# Calculated density of states near the Fermi level, lattice parameter c and volume per atom of crystals of space group P-4m2 that contain tungsten

The table below lists density of states near the Fermi level, lattice parameter c and volume per atom for 7 crystals of space group P-4m2 that contain tungsten, all calculated with PBE in GPAW 26.7.0.

```
crystal	DOS within 0.2 eV of the Fermi level (states/eV per atom)	c (Å)	volume per atom (Å³)
VWC2	0.64	4.61	12.3
TiWC2	0.45	4.74	13.0
WSiC2	0.69	4.79	12.0
WGeC2	0.48	4.87	13.1
W7Mo	0.33	5.06	16.3
NaW7	0.64	5.13	16.5
KCuWN2	0.59	6.26	17.1
```

The volume per atom and the lattice parameter c mostly rise together in this table. Against the trend, VWC2 combines a larger volume per atom than WSiC2 (12.3 Å³ versus 12.0 Å³) with a smaller lattice parameter c (4.61 Å versus 4.79 Å). Among the 4 crystals that contain carbon, the lattice parameter c averages 4.75 Å. The remaining crystals average 5.48 Å. The lattice parameter c ranges from 4.61 Å for VWC2 to 6.26 Å for KCuWN2.